### Computed volume per atom and density, crystals that contain iridium

For 10 crystals that contain iridium, volume per atom and density were calculated with r2SCAN, using VASP 6.6.1. The results are collected below. Mean atomic masses are taken from the formulas, not from the calculations.

| crystal | volume per atom (Å³) | density (g/cm³) | mean atomic mass (u) |
|---|---|---|---|
| HfVIr6 (Fm-3m) | 14.61 | 19.64 | 172.8 |
| TiTaNbIr9 (P4mm) | 14.71 | 19.30 | 171.0 |
| Ni2Ir5Si2Ge2 (P3m1) | 13.96 | 13.84 | 116.4 |
| AuIrS2 (R-3m) | 19.28 | 9.76 | 113.3 |
| NiIrGe (Pmn2_1) | 13.22 | 13.55 | 107.8 |
| Al6RhIr5 (P4/mmm) | 13.38 | 12.67 | 102.2 |
| CsIrS2 (R-3m) | 25.90 | 6.24 | 97.3 |
| IrMoSiGe (Pmm2) | 14.01 | 11.53 | 97.2 |
| Co3IrMo4 (Pmm2) | 13.29 | 11.76 | 94.1 |
| Hf2VIrO8 (Cmm2) | 11.34 | 8.89 | 60.7 |

HfVIr6 and CsIrS2 mark the two ends of the range in density, with 19.64 g/cm³ and 6.24 g/cm³. Mean atomic mass and density mostly change together, with higher mean atomic masses going along with higher densities. AuIrS2 and Al6RhIr5 go against this. AuIrS2 has the higher mean atomic mass (113.3 u against 102.2 u), yet its density, 9.76 g/cm³, is lower than that of Al6RhIr5, 12.67 g/cm³. Although the atoms of AuIrS2 are heavier than those of Al6RhIr5, AuIrS2 is less dense. The reason is its larger volume per atom, 19.28 Å³ compared with 13.38 Å³. Density is mean atomic mass divided by volume per atom, so the extra volume outweighs the extra mass.